Volume per atom and shear modulus for a set of crystals that contain niobium

Here are 10 crystals that contain niobium with their volume per atom and shear modulus. None of these numbers were measured. They come from r2SCAN calculations run in the unnamed code. Unlike the other values, the mean atomic mass is fixed by the formula alone.

| crystal | volume per atom (Å³) | mean atomic mass (u) | shear modulus (GPa) |
|---|---|---|---|
| Nb5Se4 (I4/m) | 18.959 | 86.7 | 55 |
| Nb2VNi (Ama2) | 15.048 | 73.9 | 85 |
| Nb6CoRh (Pm-3) | 16.623 | 89.9 | 91 |
| K3Ta2NbO9 (P4/mmm) | 12.725 | 47.7 | 132 |
| TiNb2CN2 (P-6m2) | 10.718 | 45.6 | 159 |
| NbMoCN (P3m1) | 10.653 | 53.7 | 198 |
| Nb4C3N (Pm-3m) | 11.122 | 52.7 | 205 |
| Ta2NbC3 (P-3m1) | 11.157 | 81.8 | 225 |
| Ta2NbN3 (R32) | 10.799 | 82.8 | 250 |
| TaNbN2 (Imm2) | 10.826 | 75.5 | 257 |

TaNbN2 has the highest shear modulus in the table, at 257 GPa. Nb5Se4 has the lowest, at 55 GPa. There is a clear trend. A larger volume per atom tends to come with a lower shear modulus. A few crystals may break it. Ta2NbC3 and TiNb2CN2 go against the trend. The volume per atom is 11.157 Å³ for Ta2NbC3 and 10.718 Å³ for TiNb2CN2. But the shear modulus is 225 GPa for Ta2NbC3 and 159 GPa for TiNb2CN2, so it is higher for Ta2NbC3. The same happens with TaNbN2 and NbMoCN. Of the two, TaNbN2 has the larger volume per atom (10.826 Å³ against 10.653 Å³). Its shear modulus, though, is higher: 257 GPa against 198 GPa. Similar volume per atom does not mean similar shear modulus. TiNb2CN2 and TaNbN2 show this, with a volume per atom of 10.718 Å³ and 10.826 Å³ but a shear modulus of 159 GPa and 257 GPa. The 5 crystals that contain nitrogen have a mean shear modulus of 214 GPa. The others average 118 GPa. Whether all of these crystals can be made is a separate question. These calculations do not answer it. Some of the crystals are known only on paper.